Here you find 8 crystals that contain aluminium. For each of them, the minimum optical phonon frequency, transverse speed of sound, elastic constant C33 and elastic constant C13 were calculated with PET-OMat-S in UPET 0.3.1, and the table shows the results.

| crystal | structure | min. optical phonon at Γ (cm⁻¹) | transverse speed of sound (km/s) | C33 (GPa) | C13 (GPa) |
|---|---|---|---|---|---|
| Al2Ni2PtRu | P4mm | 104 | 2.55 | 196.1 | 178.02 |
| AlCoCu | I4mm | 197 | 3.12 | 179.3 | 133.48 |
| Ti2AlCo | P4/mmm | 139 | 2.79 | 154.1 | 118.46 |
| HfTi3AlN3 | P-3m1 | 56 | 4.30 | 333.4 | 116.99 |
| TiMnAl2O6 | R3 | 150 | 4.55 | 309.4 | 99.69 |
| TiAlBi2O6 | R3 | 66 | 2.31 | 124.3 | 65.32 |
| AlGa5Sb6 | R3 | 42 | 2.32 | 94.0 | 19.56 |
| Li2AlPTe | P4/mmm | -58 | 2.55 | 58.0 | 7.86 |

The transverse speed of sound ranges from 2.31 km/s for TiAlBi2O6 to 4.55 km/s for TiMnAl2O6. On the whole, the elastic constant C33 rises with the transverse speed of sound: where the transverse speed of sound is higher, the elastic constant C33 is mostly higher too. One exception is Li2AlPTe, whose transverse speed of sound of 2.55 km/s is higher than the 2.31 km/s of TiAlBi2O6, whilst its elastic constant C33, 58.0 GPa, is lower than 124.3 GPa.

Frequencies listed with a minus sign are imaginary frequencies. When one appears, the structure is not stable in the form given here.